I used VASP with PBEsol to calculate the electronic permittivity and effective hole mass of the 16 crystals of space group R3m that contain sulfur in this table.

| crystal | electronic relative permittivity | hole mass (mₑ) |
|---|---|---|
| NbAg3TeS3 | 6.0 | 0.61 |
| MgCdSeS | 5.5 | 0.39 |
| NbAg3Te3S | 7.6 | 0.38 |
| Be4CdS5 | 5.7 | 0.71 |
| BeCdSeS | 6.3 | 0.38 |
| ZnBeS2 | 5.7 | 0.47 |
| BeCd3SeS3 | 6.5 | 0.32 |
| VCu3Se3S | 8.5 | 0.53 |
| Al2CS | 7.2 | 0.48 |
| MgCd3SeS3 | 5.9 | 0.37 |
| NbCu3SeS3 | 7.0 | 0.68 |
| ZnBe3SeS3 | 5.8 | 0.43 |
| VCu3SeS3 | 7.8 | 0.63 |
| TaCu3SeS3 | 6.7 | 0.70 |
| Zn3CdSeS3 | 6.5 | 0.34 |
| Zn2BeS3 | 5.8 | 0.49 |

I get the largest effective hole mass for Be4CdS5, at 0.71 mₑ, and the smallest effective hole mass for BeCd3SeS3, at 0.32 mₑ. In this set, knowing the electronic permittivity of a crystal tells me little about its effective hole mass. Among the entries, 4 crystals contain copper. Their mean effective hole mass is 0.64 mₑ, while the others average 0.45 mₑ. Some of these crystals exist only on paper, and calculations of this kind cannot show which of them can be made.